Values of maximum shift of a host atom, outward shift of the neighbours and defect formation energy in point defects in crystals that contain gallium

The table lists the maximum shift of a host atom, outward shift of the neighbours and defect formation energy of 7 point defects in crystals that contain gallium. All values come from calculations with PET-OMat-S in UPET.

| crystal | crystal structure | defect | max. shift of a host atom (Å) | mean outward shift of neighbours (Å) | defect formation energy (eV) |
|---|---|---|---|---|---|
| AlGaInSb3 | P3m1 | Al vacancy, cell of 23 atoms | 2.078 | -0.52 | 1.9 |
| Al6GaAs7 | R3m | As vacancy (site 6 of 7), cell of 41 atoms | 0.238 | -0.21 | 3.7 |
| GaIn2SbAs2 | P3m1 | As vacancy (next to 1 Ga and 3 In), cell of 23 atoms | 0.294 | -0.18 | 2.2 |
| AlGa2Sb2As | P3m1 | Sb vacancy (next to 3 Al and 1 Ga), cell of 23 atoms | 0.844 | -0.16 | 2.8 |
| Al4GaP5 | I-4 | Al vacancy, cell of 29 atoms | 0.082 | -0.07 | 5.2 |
| Ga2InAs3 | P3m1 | Ga-on-As antisite (next to 3 Ga and 1 In), cell of 24 atoms | 0.051 | -0.01 | 1.6 |
| GaFe3Co4 | P4/mmm | Ga-on-Fe antisite (site 3 of 3), cell of 32 atoms | 0.030 | 0.02 | -0.2 |

As a rule, the maximum shift of a host atom is smaller where the outward shift of the neighbours is larger, with some exceptions. Compared with the As vacancy in Al6GaAs7, the Sb vacancy in AlGa2Sb2As has a larger outward shift of the neighbours (-0.16 Å against -0.21 Å) and still a maximum shift of a host atom that is larger (0.844 Å against 0.238 Å). No crystal here exceeds the Ga-on-Fe antisite in GaFe3Co4 in outward shift of the neighbours (0.02 Å), and none falls below the Al vacancy in AlGaInSb3 (-0.52 Å). A mean outward shift of the neighbours of -0.29 Å holds for the 3 crystals that contain antimony, against -0.07 Å for the rest.

These energies describe neutral defects. The pure elements serve as the source and sink for exchanged atoms.